## Density and volume per atom across crystals that contain tellurium

Tabulated are calculated density and volume per atom (PET-OMat-S, UPET) for 9 crystals that contain tellurium. The mean atomic mass requires no calculation beyond the formula.

| crystal | structure | density (g/cm³) | volume per atom (Å³) | mean atomic mass (u) |
|---|---|---|---|---|
| ZnSnTeC | I2_12_12_1 | 6.00 | 22.4 | 81 |
| Cd3TeS2 | I-4m2 | 5.00 | 29.3 | 88 |
| MnCdTe2 | Cm | 5.14 | 34.1 | 106 |
| Cd4Te3Se | P6_3mc | 5.46 | 34.7 | 114 |
| Zn2HgTe3 | P3m1 | 6.19 | 31.9 | 119 |
| NaLiBi2Te4 | I-4m2 | 6.25 | 31.8 | 120 |
| AgSbTe2 | R-3m | 7.03 | 28.6 | 121 |
| HgCdTe2 | Pmc2_1 | 6.43 | 36.7 | 142 |
| SnPbTe2 | P4/nmm | 7.05 | 34.2 | 145 |

The density ranges from 5.00 g/cm³ for Cd3TeS2 to 7.05 g/cm³ for SnPbTe2. Mean atomic mass and density tend to increase together across the table.

An exception is MnCdTe2: its mean atomic mass is higher than that of ZnSnTeC (106 u against 81 u), yet its density is lower (5.14 g/cm³ against 6.00 g/cm³). Although its atoms are heavier, MnCdTe2 is the less dense of the two. Its volume per atom is 34.1 Å³, against 22.4 Å³ for ZnSnTeC.